This table collects 12 films with (010) faces. Their ionisation energy and band gap were calculated with GPAW at the PBE level.

<table>
<tr><th>crystal</th><th>crystal structure</th><th>film</th><th>ionisation energy (eV)</th><th>band gap (eV)</th></tr>
<tr><td>AlInO3(010)</td><td>Cc</td><td>6.1 Å</td><td>6.40</td><td>2.033</td></tr>
<tr><td>Al3GaAs3P(010)</td><td>Cm</td><td>4.0 Å</td><td>5.49</td><td>1.970</td></tr>
<tr><td>MgZn2CdTe4(010)</td><td>Cm</td><td>11.2 Å</td><td>5.36</td><td>1.651</td></tr>
<tr><td>Ga2In3As5(010)</td><td>Cm</td><td>4.2 Å</td><td>5.15</td><td>1.495</td></tr>
<tr><td>Pb5Se2S3(010)</td><td>Immm</td><td>6.1 Å</td><td>4.44</td><td>1.419</td></tr>
<tr><td>Al3AsP2(010)</td><td>Imm2</td><td>11.7 Å</td><td>5.48</td><td>1.081</td></tr>
<tr><td>Al2AsP(010)</td><td>Cm</td><td>17.9 Å</td><td>5.50</td><td>1.071</td></tr>
<tr><td>CuBiTeSe(010)</td><td>Pmc2_1</td><td>4.4 Å</td><td>4.58</td><td>0.806</td></tr>
<tr><td>GaAlSb2(010)</td><td>Cm</td><td>8.8 Å</td><td>4.72</td><td>0.767</td></tr>
<tr><td>GeSnSb2Te5(010)</td><td>Cm</td><td>12.4 Å</td><td>4.55</td><td>0.579</td></tr>
<tr><td>Si3Ge(010)</td><td>Cc</td><td>10.1 Å, H-capped</td><td>4.22</td><td>0.276</td></tr>
<tr><td>Ga2InSb3(010)</td><td>Imm2</td><td>20.2 Å</td><td>4.48</td><td>0.261</td></tr>
</table>

At the upper end of the band gap range is AlInO3(010), with 2.033 eV. At the lower end is Ga2InSb3(010), with 0.261 eV. As a rule of thumb for this set, the larger the band gap, the higher the ionisation energy, with some exceptions.

One exception is Pb5Se2S3(010). Its band gap is larger than that of GaAlSb2(010) (1.419 eV against 0.767 eV), yet its ionisation energy is lower (4.44 eV against 4.72 eV). If you split the table, the 3 crystals that contain antimony come to a mean band gap of 0.536 eV, compared with 1.311 eV for the rest.